On the lattice parameter c, volume per atom, density and effective electron mass of crystals of space group I4_1/amd that contain oxygen

The following table gives the lattice parameter c, volume per atom, density and effective electron mass of 6 crystals of space group I4_1/amd that contain oxygen. Every value in it was calculated with SCAN in VASP.

| crystal | c (Å) | volume per atom (Å³) | density (g/cm³) | electron mass (mₑ) |
|---|---|---|---|---|
| TiO2 | 9.56 | 11.393 | 3.88 | 0.6 |
| LiInO2 | 9.26 | 10.828 | 5.89 | 0.3 |
| SnO2 | 10.22 | 13.595 | 6.14 | 0.2 |
| ZrO2 | 10.70 | 14.328 | 4.76 | 0.6 |
| SiO2 | 8.43 | 8.524 | 3.90 | 0.4 |
| HfO2 | 10.47 | 13.668 | 8.52 | 0.6 |

Every crystal holds the same rank in volume per atom as it does in lattice parameter c. Down the group, the volume per atom does not change in one direction throughout: TiO2 11.393 Å³, ZrO2 14.328 Å³, HfO2 13.668 Å³. I find the largest volume per atom for ZrO2, at 14.328 Å³, and the smallest for SiO2, at 8.524 Å³.